For 11 crystals of space group C2/m, maximum atomic spin moment, formation energy and band gap on the k-point mesh were calculated with PBE+U using VASP 6.6.1. The results are given below. Gaps under 0.1 eV are given as zero.

| crystal | max. spin moment of an atom (μB) | formation energy (eV/atom) | gap on the k-point mesh (eV) |
|---|---|---|---|
| V2Ni2Au2O11 | 1.30 | −1.26 | 0.00 |
| K6Ni2O5 | 1.60 | −1.29 | 1.95 |
| CrGe9O20 | 2.17 | −2.06 | 0.62 |
| KLiCoO2 | 2.58 | −1.63 | 1.98 |
| Cs2Cr2Bi2O7 | 2.80 | −1.77 | 1.29 |
| K3Fe2SbO6 | 3.75 | −1.78 | 1.96 |
| KMn2Ag7O6 | 3.84 | −0.75 | 0.00 |
| RbK2FeO3 | 4.12 | −1.63 | 2.30 |
| Hf2MnTl2F14 | 4.69 | −3.31 | 0.21 |
| Eu2In2S3O2 | 6.71 | −1.90 | 0.00 |
| Gd6Rh4Te15 | 6.91 | −1.10 | 0.00 |

KMn2Ag7O6 has the highest formation energy, at −0.75 eV/atom. Hf2MnTl2F14 has the lowest, at −3.31 eV/atom. Sorting the entries by formation energy does not produce any clear trend in band gap on the k-point mesh.